# Shear modulus, elastic constant C13 and mean nearest-neighbour distance of crystals that contain selenium

We ran rVV10 calculations in the unnamed plane-wave code for 10 crystals that contain selenium, and the table gives their shear modulus, elastic constant C13 and mean nearest-neighbour distance.

\begin{tabular}{lrrr}
\hline
crystal & shear modulus (GPa) & C13 (GPa) & mean nearest-neighbour distance (Å) \\
\hline
In2TeSe (R3m) & 13.3 & 14 & 2.80 \\
SeCO (R3m) & 4.9 & 2 & 1.36 \\
PbAs2Te2Se2 (R-3m) & 23.9 & 27 & 2.92 \\
ScSiSe3 (P-31m) & 18.5 & 11 & 2.40 \\
ZrSn3Se8 (P-3m1) & 17.9 & 17 & 2.77 \\
BiSbTeSe2 (R3m) & 21.6 & 26 & 2.97 \\
Sc2Ge2Se5 (P-3m1) & 22.7 & 22 & 2.76 \\
ReTeSe (P-3m1) & 11.7 & 20 & 2.62 \\
Zr4Te7Se (P3m1) & 13.2 & 14 & 2.92 \\
ScSiSe3 (R-3) & 19.0 & 13 & 2.40 \\
\hline
\end{tabular}

- In most pairs, the crystal with the higher elastic constant C13 also has the larger mean nearest-neighbour distance.
- An exception appears with Sc2Ge2Se5 (elastic constant C13 22 GPa, mean nearest-neighbour distance 2.76 Å) and Zr4Te7Se (elastic constant C13 14 GPa, mean nearest-neighbour distance 2.92 Å): the crystal with the higher elastic constant C13, Sc2Ge2Se5, has the smaller mean nearest-neighbour distance.
- Another case that does not fit is ReTeSe compared with In2TeSe. With 20 GPa, ReTeSe has a higher elastic constant C13 than In2TeSe with 14 GPa, and still the mean nearest-neighbour distance of ReTeSe (2.62 Å) is smaller than that of In2TeSe (2.80 Å).
- No crystal here exceeds the mean nearest-neighbour distance of BiSbTeSe2, which is 2.97 Å, and none falls below that of SeCO, which is 1.36 Å.